**Computed band gaps of selected crystals that contain cadmium**

The following table gives calculated band gaps for 12 crystals that contain cadmium. The calculations used GLLB-SC and were carried out with GPAW. Prior to these calculations, all structures had been relaxed using PBEsol. The column of mean atomic mass is computed from composition, not from the calculations.

| crystal | mean atomic mass (u) | band gap (eV) |
|---|---|---|
| MgHf2CdO6 (R3) | 58.97 | 6.2 |
| Mg3Zn6Cd3Se4S8 (Cm) | 57.28 | 2.8 |
| CdZnS2 (P6_3mc) | 60.48 | 2.7 |
| Zn2Cd2SeS3 (Cm) | 66.34 | 2.3 |
| MgZnCd2Te4 (I-4) | 103.11 | 2.2 |
| Zn3CdTe4 (P-43m) | 102.37 | 1.8 |
| Mg3Cd3Se2S4 (Cm) | 58.03 | 1.5 |
| Cd2TeSe (Pmc2_1) | 107.85 | 1.3 |
| Zn3CdHgTe5 (Cm) | 114.71 | 1.2 |
| CdHg2Te3 (C2) | 149.40 | 0.8 |
| CdPb3Te3Se (Amm2) | 149.47 | 0.8 |
| Zn4CdTeS4 (Cm) | 62.98 | 0.7 |

MgHf2CdO6 shows the largest band gap in the set, 6.2 eV, while Zn4CdTeS4 shows the smallest, 0.7 eV. The band gap and the mean atomic mass broadly move in opposite directions: where the band gap is larger, the mean atomic mass is usually lower. One case that departs from this is Cd2TeSe, whose band gap of 1.3 eV exceeds the 0.7 eV of Zn4CdTeS4, while its mean atomic mass of 107.85 u is higher than the 62.98 u of Zn4CdTeS4. Separating the 7 crystals that contain tellurium from the others gives mean values of the band gap of 1.3 eV and 3.1 eV, respectively.